### Calculated maximum atomic spin moment and outward shift of the neighbours of point defects in crystals that contain oxygen

For 9 point defects in crystals that contain oxygen, the maximum atomic spin moment and outward shift of the neighbours were calculated in VASP at the PBE level and are listed below.

\begin{tabular}{lrrrr}
\hline
crystal & crystal structure & defect & max. spin moment of an atom (μB) & mean outward shift of neighbours (Å) \\
\hline
CaMn2O4 & C2/c & Mn-on-Ca antisite, cell of 28 atoms & 4.423 & -0.05 \\
Li2GeTeO6 & R3 & Te vacancy, cell of 39 atoms & 0.628 & 0.23 \\
BAsO4 & I-4 & B vacancy, cell of 29 atoms & 0.386 & -0.07 \\
YTaO4 & P2/c & Y-on-Ta antisite, cell of 24 atoms & 0.436 & 0.19 \\
Li2IrReO6 & R-3 & Li vacancy, cell of 39 atoms & 0.245 & 0.11 \\
MgZn2O3 & Cm & Mg vacancy (site 1 of 2), cell of 23 atoms & 0.329 & 0.21 \\
Sr3P2O8 & R-3m & Sr vacancy (6-fold site), cell of 51 atoms & 0.112 & 0.08 \\
Cd3SiO5 & P4/nmm & Cd vacancy (5-fold site), cell of 35 atoms & 0.501 & 0.09 \\
AlGaIn2O6 & R3 & Al vacancy, cell of 39 atoms & 0.343 & 0.24 \\
\hline
\end{tabular}

In this set, knowing the outward shift of the neighbours of a crystal says little about its maximum atomic spin moment.